We used GPAW 26.7.0 with PBE+D3 to calculate the band gap, electron affinity and ionisation energy of 6 films with (001) faces. The table shows what came out. The structures we used were relaxed beforehand with a different method, PBEsol.

| crystal | crystal structure | film | band gap (eV) | electron affinity (eV) | ionisation energy (eV) |
|---|---|---|---|---|---|
| TeO2(001) | P4_32_12 | 9.3 Å | 2.4 | 2.82 | 5.26 |
| Na5Br2Cl3(001) | C2/m | 12.8 Å | 4.5 | 2.03 | 6.58 |
| NaBr(001) | rock salt | 8.9 Å | 4.3 | 2.05 | 6.36 |
| SiO2(001) | P4_12_12 | 8.8 Å | 4.0 | 3.79 | 7.79 |
| BiAsO4(001) | I4_1/a | 11.6 Å | 2.5 | 4.38 | 6.87 |
| BeO(001) | P4_2/mnm | 9.4 Å | 5.4 | 1.51 | 6.94 |

Most of the time, the crystals whose electron affinity is larger are the ones whose band gap is smaller. This does not hold for SiO2(001) and TeO2(001), though: the electron affinity of SiO2(001) is larger (3.79 eV compared with 2.82 eV), yet its band gap is larger than that of TeO2(001) (4.0 eV compared with 2.4 eV). Of all the crystals in the table, BiAsO4(001) has the largest electron affinity (4.38 eV) and BeO(001) the smallest (1.51 eV).